## Computed mean nearest-neighbour distance, band gap and transverse speed of sound for crystals of four elements

For 10 crystals of four elements, we calculated the mean nearest-neighbour distance, band gap and transverse speed of sound with PBE, using VASP. The results are collected in the table below.

<table>
<tr><th>crystal</th><th>mean nearest-neighbour distance (Å)</th><th>band gap (eV)</th><th>transverse speed of sound (km/s)</th></tr>
<tr><td>KNbAg2S4 (I-42m)</td><td>2.478</td><td>0.906</td><td>1.326</td></tr>
<tr><td>TiTaAl5Co (P4/mmm)</td><td>2.687</td><td>0.000</td><td>3.698</td></tr>
<tr><td>MgCdSeS (Pmm2)</td><td>2.534</td><td>1.571</td><td>2.082</td></tr>
<tr><td>Hg4TeSe2S (P3m1)</td><td>2.694</td><td>0.000</td><td>1.324</td></tr>
<tr><td>CuSbSO (R3m)</td><td>2.269</td><td>0.646</td><td>1.933</td></tr>
<tr><td>K2NaAlP2 (Ibam)</td><td>2.800</td><td>1.498</td><td>2.858</td></tr>
<tr><td>Na2LiRh3O6 (C2/m)</td><td>2.139</td><td>1.207</td><td>3.198</td></tr>
<tr><td>CsLiCrO4 (F-43m)</td><td>1.946</td><td>2.801</td><td>2.038</td></tr>
<tr><td>BaSrHf2O6 (Cmmm)</td><td>2.236</td><td>3.604</td><td>3.531</td></tr>
<tr><td>KTaAg2S4 (I-42m)</td><td>2.479</td><td>1.256</td><td>1.242</td></tr>
</table>

For these crystals, knowing the transverse speed of sound says little about the band gap.